These are my PBE+D3(BJ) results from the unnamed code for 16 arsenic-doped crystals that contain sulfur, listing the change in volume per atom and density of states near the Fermi level of each.

```
crystal	crystal structure	defect	change in volume (%)	DOS within 0.4 eV of the Fermi level (states/eV per atom)
Pt2TeSe2S	P3m1	As-doped, cell of 24 atoms	0.63	0.277
TaW2MoS8	Pmm2	As-doped, cell of 24 atoms	0.58	0.286
ReMoSe2S2	Cm	As-doped, cell of 24 atoms	0.34	0.331
TaMoS4	P-6m2	As-doped, cell of 24 atoms	0.26	0.365
TaMoSe2S2	P-6m2	As-doped, cell of 24 atoms	0.09	0.414
Sn2TeSeS2	P3m1	As-doped, cell of 36 atoms	-0.06	0.265
W3MoTe4S4	Pm	As-doped, cell of 24 atoms	-0.19	0.276
Pt4TeSe6S	P3m1	As-doped, cell of 48 atoms	-0.22	0.275
Hf2Te2SeS	Cm	As-doped, cell of 24 atoms	-0.26	0.236
Pt3SnSe6S2	P3m1	As-doped, cell of 48 atoms	-0.32	0.212
ReSnS4	P-6m2	As-doped, cell of 24 atoms	-0.35	0.317
ZrSnSe2S2	P2/m	As-doped, cell of 24 atoms	-0.75	0.226
Zr3TiSe7S	P3m1	As-doped, cell of 36 atoms	-0.96	0.276
VWSeS3	P3m1	As-doped, cell of 24 atoms	-1.01	0.482
Ti2Se3S	P3m1	As-doped, cell of 24 atoms	-1.08	0.350
Ti4Te3Se3S2	P3m1	As-doped, cell of 36 atoms	-1.51	0.677
```

Of all the entries, As-doped Pt2TeSe2S comes out with the largest change in volume per atom (0.63 %), while the smallest change in volume per atom belongs to As-doped Ti4Te3Se3S2 (-1.51 %). For these entries the change in volume per atom and the density of states near the Fermi level look unrelated, at least without a clear trend one way or the other. Taking only the 3 crystals that contain titanium, the average change in volume per atom is -1.18 %. The remaining crystals average -0.10 %.